Computed band gap and maximum atomic spin moment for a set of single layers

Calculations with PBE+U in FLEUR give the band gap and maximum atomic spin moment of the 7 single layers listed below. The crystal structures had been relaxed with PBE before these calculations.

| crystal | band gap (eV) | max. spin moment of an atom (μB) |
|---|---|---|
| MnBi2S4 | 1.19 | 4.62 |
| MnBi2Te4 | 0.95 | 4.61 |
| ScFeCl6 | 2.22 | 4.12 |
| MnPtSe2S2 | 0.17 | 3.52 |
| MnPtSeS3 | 0.43 | 3.47 |
| MnPtS4 | 0.63 | 3.43 |
| CoCl2 | 3.23 | 2.71 |

Of all entries, CoCl2 shows the largest band gap and MnPtSe2S2 the smallest band gap. In this table, the band gap and the maximum atomic spin moment show no clear relation. Among the 4 crystals that contain sulfur, the mean band gap is 0.60 eV. The other crystals give a mean of 2.13 eV.